This table gives calculated minimum direct gaps for 17 crystals of two elements. The method is PBEsol, and the calculations were done in GPAW 26.7.0. The structures come from an earlier relaxation with PBE. Unlike the other columns, the mean atomic mass needs no calculation. The formula fixes it.

| crystal | minimum direct gap (eV) | mean atomic mass (u) |
|---|---|---|
| BN (zinc blende) | 8.7 | 12 |
| SiO2 (P3_121) | 5.9 | 20 |
| V2O5 (C2/c) | 1.4 | 26 |
| Si7C (I-42m) | 0.3 | 26 |
| TiO2 (C2/m) | 2.9 | 27 |
| BeCl2 (P3_121) | 6.3 | 27 |
| KCl (P6_3/mmc) | 4.6 | 37 |
| Nb2O5 (I4/mmm) | 1.0 | 38 |
| Nb2O5 (C2/c) | 2.6 | 38 |
| ZnO (P4_2/mnm) | 0.6 | 41 |
| ZrO2 (P4_2/nmc) | 4.1 | 41 |
| GaN (zinc blende) | 1.6 | 42 |
| Y2O3 (P-3m1) | 4.2 | 45 |
| SnO2 (P6_322) | 2.0 | 50 |
| HfO2 (Pca2_1) | 4.5 | 70 |
| HfO2 (fluorite) | 3.7 | 70 |
| SnS (Pnma) | 1.0 | 75 |

Between the minimum direct gap and the mean atomic mass, this table shows no clear connection. The minimum direct gap ranges from 0.3 eV for Si7C to 8.7 eV for BN.